# Crystals of space group Pnma, calculated band gaps

The band gaps of 18 crystals of space group Pnma were calculated with HSE06, using VASP 6.6.1, and are given in the table. The input structures are r2SCAN relaxed structures. Mean atomic mass is taken from the formula alone.

| crystal | mean atomic mass (u) | band gap (eV) |
|---|---|---|
| CaGeO3 | 32 | 3.83 |
| ScGaO3 | 33 | 6.15 |
| CaRuO3 | 38 | 0.00 |
| TiSi | 38 | 0.00 |
| MgSnO3 | 38 | 3.91 |
| MgCuP | 40 | 0.51 |
| TaVO5 | 45 | 3.49 |
| LaCrO3 | 48 | 3.61 |
| CdSnO3 | 56 | 2.50 |
| MoP | 63 | 0.00 |
| Ca2Sn | 66 | 0.40 |
| AgPSe | 73 | 0.00 |
| ZrPdSi | 75 | 0.00 |
| As2Se3 | 77 | 1.01 |
| CuSbSe2 | 86 | 1.23 |
| In2Se3 | 93 | 1.68 |
| AgSbSe | 103 | 0.62 |
| TlPbI3 | 158 | 3.01 |

Here mean atomic mass says little about band gap. Band gap averages 3.36 eV over the 7 crystals that contain oxygen and 0.77 eV over the remaining ones.